**Computed formation energy, bulk modulus, lattice parameter a and density of selected crystals of space group P4/nmm that contain selenium**

Here we collect calculated formation energy, bulk modulus, lattice parameter a and density for 7 crystals of space group P4/nmm that contain selenium. The calculations used PBEsol and were run in the unnamed plane-wave code.

```
crystal     formation energy (eV/atom)  bulk modulus (GPa)  a (Å)  density (g/cm³)
ThSeO                           −2.980              130.95  3.997            9.730
ThSbSe                          −1.302               87.69  4.231            9.284
ThBiSe                          −1.135               81.02  4.323           10.600
In2SeS                          −0.446               61.83  4.046            6.103
NaAuSe                          −0.428               43.21  4.153            7.907
NaAgSe                          −0.599               40.43  4.199            5.490
Na2Ag2TeSe                      −0.550               36.05  4.351            5.633
```

The bulk modulus ranges from 36.05 GPa for Na2Ag2TeSe to 130.95 GPa for ThSeO. Crystals with a higher bulk modulus mostly have a higher density as well, though this is a tendency and not a strict rule. The trend does not hold for ThSeO and ThBiSe. The bulk modulus is 130.95 GPa for ThSeO and 81.02 GPa for ThBiSe, while the density is 9.730 g/cm³ and 10.600 g/cm³ respectively, so the density of ThSeO is lower. Of the crystals in the table, 3 contain thorium. Their mean bulk modulus is 99.89 GPa, while the others average 45.38 GPa.